Computed density of states near the Fermi level, distance to the site's neighbours and substitution energy for carbon-doped crystals that contain nitrogen

So we have 9 carbon-doped crystals that contain nitrogen. For each, the table shows the density of states near the Fermi level, distance to the site's neighbours and substitution energy, calculated with PBEsol. The code was VASP 6.6.1.

| crystal | crystal structure | defect | DOS within 0.4 eV of the Fermi level (states/eV per atom) | mean distance to neighbours (Å) | substitution energy (eV) |
|---|---|---|---|---|---|
| AlGa3P2N2 | P3m1 | C-doped, cell of 32 atoms | 0.10 | 2.01 | 1.92 |
| TaNb4N5 | P-6m2 | C-doped, cell of 40 atoms | 0.17 | 2.21 | 1.92 |
| HfN | rock salt | C-doped, cell of 32 atoms | 0.28 | 2.23 | 1.43 |
| ZrHf4N5 | R-3m | C-doped, cell of 30 atoms | 0.29 | 2.23 | 1.46 |
| ZrHfN2 | P4/mmm | C-doped, cell of 32 atoms | 0.30 | 2.25 | 1.64 |
| Zr3TiN4 | P4/mmm | C-doped, cell of 32 atoms | 0.36 | 2.23 | 1.88 |
| Ti2TaWN4 | P3m1 | C-doped, cell of 32 atoms | 0.42 | 2.17 | 1.32 |
| Zr2N | P4_2/mnm | C-doped, cell of 24 atoms | 0.53 | 2.28 | 2.20 |
| Ti3Zn3N | Fd-3m | C-doped, cell of 28 atoms | 0.72 | 2.12 | 2.20 |

Which crystal has the highest density of states near the Fermi level? That's C-doped Ti3Zn3N, at 0.72 states/eV per atom. The lowest belongs to C-doped AlGa3P2N2, at 0.10 states/eV per atom. Sort by the density of states near the Fermi level and look at the substitution energy. It jumps around. No clear relation.

A note on the defects. They are neutral. The energies refer to exchange of atoms with the pure elements.